Each of the 15 crystals that contain arsenic in the table has its maximum zone-centre phonon frequency without LO shift, elastic constant C12, band gap and Poisson's ratio listed, as calculated with PBEsol in VASP.

```
crystal    structure  max. phonon at Γ, no LO shift (cm⁻¹)  C12 (GPa)  band gap (eV)  Poisson's ratio
Al4AsP3         P3m1                                 450.7       58.3           1.55           0.2815
AlGa2As2P      I-4m2                                 387.2       27.7           1.27           0.2519
LiAsCl6          R-3                                 317.7        8.6           1.20           0.2909
KMg4As2P      P4/mmm                                 319.9       14.2           1.06           0.3137
Al4Sb3As         R3m                                 353.0       36.0           0.39           0.2731
Ag2PbAsI        P3m1                                 193.2       32.3           0.34           0.3483
PtAs2           Pa-3                                 280.8       71.8           0.21           0.2539
AlIn2As3        P3m1                                 348.9       40.8           0.17           0.2872
CaAlAs          P3m1                                 296.5       35.5           0.00           0.2620
ZrHfAsC         P3m1                                 533.2      113.3           0.00           0.3727
NiAsSe         P2_13                                 253.4       67.0           0.00           0.2772
In4SbAs2P      I-42m                                 304.4       42.8           0.00           0.2945
NiAsS          P2_13                                 329.1       71.9           0.00           0.2767
Al3AsPN         P3m1                                 663.8       71.0           0.00           0.3233
InBAsN          P3m1                                 913.9       69.6           0.00           0.2718
```

The Poisson's ratio ranges from 0.2519 for AlGa2As2P up to 0.3727 for ZrHfAsC. Knowing the Poisson's ratio of a crystal in this table tells little about its band gap. Compare LiAsCl6 and In4SbAs2P. Their Poisson's ratios are nearly equal (0.2909 against 0.2945), yet the band gap of LiAsCl6 is 1.20 eV and that of In4SbAs2P is 0.00 eV.

PBEsol band gaps are usually smaller than those found by measurement. Not all of the crystals listed here are necessarily possible to make, and calculations of this kind cannot tell. Some exist only on paper.